The table lists the formation energy and shear modulus of 16 crystals of space group Cm that contain antimony, calculated with PET-OMat-S+D3(BJ) in UPET.

| crystal | formation energy (eV/atom) | shear modulus (GPa) |
|---|---|---|
| AlGaIn4Sb6 | −0.032 | 20.22 |
| AlGaIn3Sb5 | −0.040 | 21.27 |
| AlGaInSb3 | −0.043 | 23.64 |
| GaIn4Sb2P3 | −0.109 | 26.29 |
| GaIn2SbAs2 | −0.131 | 25.63 |
| AlIn4Sb2P3 | −0.138 | 26.71 |
| GeSnSb4Te8 | −0.149 | 18.02 |
| Ga3InSbAs3 | −0.194 | 31.87 |
| Al4GaInSb2As4 | −0.235 | 32.48 |
| Al2In3SbP4 | −0.250 | 31.13 |
| Al4In8SbAsP10 | −0.266 | 33.18 |
| Al5Ga3Sb2As6 | −0.277 | 36.69 |
| BiSbSe2S | −0.352 | 18.13 |
| Al6SbAs3P2 | −0.381 | 38.40 |
| InBi2SbS6 | −0.432 | 16.84 |
| Sc2Sb2Te3S3 | −0.922 | 20.57 |

Extremes of formation energy: maximum −0.032 eV/atom (AlGaIn4Sb6), minimum −0.922 eV/atom (Sc2Sb2Te3S3). No clear relation between shear modulus and formation energy appears in this table. Averaged over the 3 crystals that contain sulfur, the formation energy is −0.569 eV/atom. The average over the others is −0.173 eV/atom.

Such calculations leave open whether all of these crystals can be made. A part of them exists only on paper.